## Defect formation energy, maximum shift of a host atom, maximum gap near the Fermi level and outward shift of the neighbours of point defects in crystals that contain germanium

This table gives defect formation energy, maximum shift of a host atom, maximum gap near the Fermi level and outward shift of the neighbours for 11 point defects in crystals that contain germanium. They were computed in the unnamed code at the r2SCAN+rVV10 level.

| crystal | crystal structure | defect | defect formation energy (eV) | max. shift of a host atom (Å) | max. gap near the Fermi level (eV) | mean outward shift of neighbours (Å) |
|---|---|---|---|---|---|---|
| ZrHfGe2O8 | I-4 | Ge vacancy (site 1 of 2), cell of 23 atoms | 11.39 | 0.13 | 3.147 | 0.12 |
| Ge4SnTe4Se | R3m | Sn-on-Ge antisite (site 2 of 4), cell of 30 atoms | −0.37 | 0.12 | 0.620 | 0.11 |
| GeBi2Te4 | R3m | Ge-on-Bi antisite (site 2 of 2), cell of 28 atoms | 0.52 | 0.26 | 0.581 | −0.10 |
| GeBiSb3Se7 | P3m1 | Se vacancy (site 5 of 7), cell of 35 atoms | 1.52 | 0.40 | 0.526 | −0.10 |
| GeSnTeSe | Pm | Se vacancy (next to 3 Ge), cell of 31 atoms | 2.33 | 0.86 | 0.487 | −0.10 |
| GeSb4Te7 | P-3m1 | Sb vacancy (site 2 of 2), cell of 35 atoms | 1.38 | 0.24 | 0.434 | 0.03 |
| GeBi3SbSe7 | P3m1 | Sb-on-Se antisite (site 5 of 7), cell of 36 atoms | 1.68 | 0.08 | 0.432 | 0.02 |
| GeBiSbTe4 | R3m | Sb vacancy, cell of 27 atoms | 1.25 | 0.28 | 0.349 | −0.04 |
| GeSe | Pnma | Ge-on-Se antisite, cell of 32 atoms | 2.70 | 0.20 | 0.313 | 0.04 |
| Ge2Sn2Se3S | Pm | Se vacancy (site 3 of 6), cell of 31 atoms | 2.61 | 0.58 | 0.274 | −0.37 |
| SiGe2Sn | P-4m2 | Sn-on-Ge antisite, cell of 32 atoms | 0.30 | 0.14 | 0.217 | 0.13 |

Crystals with a larger maximum shift of a host atom mostly have a smaller outward shift of the neighbours. The Sn-on-Ge antisite in SiGe2Sn and the Sb-on-Se antisite in GeBi3SbSe7 go against this tendency. The maximum shift of a host atom of the Sn-on-Ge antisite in SiGe2Sn is larger (0.14 Å against 0.08 Å), yet its outward shift of the neighbours is larger: 0.13 Å against 0.02 Å. At 0.13 Å, the outward shift of the neighbours of the Sn-on-Ge antisite in SiGe2Sn is the largest in the table. The smallest is that of the Se vacancy in Ge2Sn2Se3S, at −0.37 Å. The defects are in the neutral charge state, and their energies are given for exchange of atoms with the pure elements.